# Mean nearest-neighbour distance and density of states near the Fermi level across a set of crystals of space group Fmm2

We take 10 crystals of space group Fmm2 and compare their mean nearest-neighbour distance and density of states near the Fermi level, calculated with PBEsol using VASP. Mean atomic mass is read off the composition, so it is not a result of the runs.

```json
[
  {"crystal": "Ag2AuSn3", "mean atomic mass (u)": 128.1, "mean nearest-neighbour distance (Å)": 2.84, "DOS within 0.2 eV of the Fermi level (states/eV per atom)": 0.35},
  {"crystal": "Na3SbAs2Cl2", "mean atomic mass (u)": 51.4, "mean nearest-neighbour distance (Å)": 2.76, "DOS within 0.2 eV of the Fermi level (states/eV per atom)": 0.38},
  {"crystal": "PtRu7", "mean atomic mass (u)": 112.8, "mean nearest-neighbour distance (Å)": 2.63, "DOS within 0.2 eV of the Fermi level (states/eV per atom)": 0.85},
  {"crystal": "TiAl5AgW2", "mean atomic mass (u)": 73.1, "mean nearest-neighbour distance (Å)": 2.62, "DOS within 0.2 eV of the Fermi level (states/eV per atom)": 0.75},
  {"crystal": "SiGe2Sn", "mean atomic mass (u)": 73.0, "mean nearest-neighbour distance (Å)": 2.46, "DOS within 0.2 eV of the Fermi level (states/eV per atom)": 0.06},
  {"crystal": "V3MoSi2", "mean atomic mass (u)": 50.8, "mean nearest-neighbour distance (Å)": 2.46, "DOS within 0.2 eV of the Fermi level (states/eV per atom)": 1.06},
  {"crystal": "Al3Ni2Pt", "mean atomic mass (u)": 65.6, "mean nearest-neighbour distance (Å)": 2.42, "DOS within 0.2 eV of the Fermi level (states/eV per atom)": 0.40},
  {"crystal": "CoNi2PtB2", "mean atomic mass (u)": 65.5, "mean nearest-neighbour distance (Å)": 2.15, "DOS within 0.2 eV of the Fermi level (states/eV per atom)": 0.62},
  {"crystal": "Fe3CoB2", "mean atomic mass (u)": 41.3, "mean nearest-neighbour distance (Å)": 2.11, "DOS within 0.2 eV of the Fermi level (states/eV per atom)": 0.72},
  {"crystal": "Si3C", "mean atomic mass (u)": 24.1, "mean nearest-neighbour distance (Å)": 1.92, "DOS within 0.2 eV of the Fermi level (states/eV per atom)": 0.26}
]
```

Looking at mean nearest-neighbour distance, the range runs from 1.92 Å for Si3C up to 2.84 Å for Ag2AuSn3. A higher mean atomic mass usually comes with a larger mean nearest-neighbour distance here, with some exceptions. Take SiGe2Sn and Na3SbAs2Cl2: the mean atomic mass is higher for SiGe2Sn (73.0 u against 51.4 u), but the mean nearest-neighbour distance is smaller (2.46 Å against 2.76 Å).